We have now calculated the maximum atomic spin moments for 14 crystals that contain fluorine, using HSEsol in VASP 6.6.1, and the results are collected in the table. All geometries come from an earlier relaxation with PBEsol. The mean atomic mass is given by the formula of each crystal and is not an output of the calculations.

| crystal | structure | max. spin moment of an atom (μB) | mean atomic mass (u) |
|---|---|---|---|
| KNiF3 | cubic perovskite | 1.746 | 31.0 |
| KCoF3 | P4/mmm | 2.769 | 31.0 |
| Rb2MnF6 | Fm-3m | 2.894 | 37.8 |
| CsRbMnHgF6 | F-43m | 3.047 | 58.8 |
| NaCoF4 | Cmmm | 3.287 | 26.3 |
| FeF2 | rutile | 3.718 | 31.3 |
| MgFeF4 | Cmmm | 3.754 | 26.0 |
| FeF3 | ReO3 type | 4.422 | 28.2 |
| CsRbMnHgF6 | P4_2/mmc | 4.498 | 58.8 |
| LiMnF3 | cubic perovskite | 4.585 | 23.8 |
| NaMnF3 | cubic perovskite | 4.588 | 27.0 |
| KMnF3 | cubic perovskite | 4.595 | 30.2 |
| RbMnF3 | cubic perovskite | 4.600 | 39.5 |
| MnInF3 | R3m | 4.640 | 45.4 |

- None of the other crystals reaches the maximum atomic spin moment of MnInF3, which is 4.640 μB, and none goes below that of KNiF3, which is 1.746 μB.
- We see no clear relation between the mean atomic mass and the maximum atomic spin moment in this table.
- The mean atomic mass barely separates KNiF3 from FeF2, at 31.0 u and 31.3 u, while the maximum atomic spin moment does, at 1.746 μB and 3.718 μB.
- The series LiMnF3 4.585 μB, NaMnF3 4.588 μB, KMnF3 4.595 μB, RbMnF3 4.600 μB changes one element down a group, and the maximum atomic spin moment goes up every time.